Crystals that contain sulfur, shear modulus, elastic constant C11 and maximum zone-centre phonon frequency without LO shift

For each of 12 crystals that contain sulfur, the shear modulus, elastic constant C11 and maximum zone-centre phonon frequency without LO shift were calculated with rVV10, using the unnamed code, and are entered in the table.

| crystal | structure | shear modulus (GPa) | C11 (GPa) | max. phonon at Γ, no LO shift (cm⁻¹) |
|---|---|---|---|---|
| ZrWTe2S2 | P-6m2 | 10.75 | 80 | 382.9 |
| HgGeS | P3m1 | 5.60 | 50 | 341.7 |
| Re4Te5S3 | P3m1 | 17.38 | 77 | 349.3 |
| WSnSe2S2 | P3m1 | 23.25 | 125 | 327.9 |
| InGe2BiS5 | P3m1 | 15.36 | 78 | 274.4 |
| ThS | rock salt | 33.35 | 281 | 267.9 |
| GeSnSeS3 | P3m1 | 19.81 | 111 | 332.9 |
| Zr4Te3Se3S2 | P3m1 | 10.08 | 80 | 294.1 |
| NbSn3S8 | P-3m1 | 18.29 | 110 | 321.5 |
| PtSnS4 | P-3m1 | 25.85 | 151 | 331.0 |
| NbReMo2S8 | P-6m2 | 26.20 | 151 | 431.2 |
| GeSb2S4 | R3m | 23.14 | 91 | 277.6 |

Sorting by elastic constant C11 does not put the maximum zone-centre phonon frequency without LO shift in any recognisable order. Matching elastic constant C11 does not mean matching maximum zone-centre phonon frequency without LO shift here. Re4Te5S3 (77 GPa) has a maximum zone-centre phonon frequency without LO shift of 349.3 cm⁻¹, InGe2BiS5 (78 GPa) one of 274.4 cm⁻¹.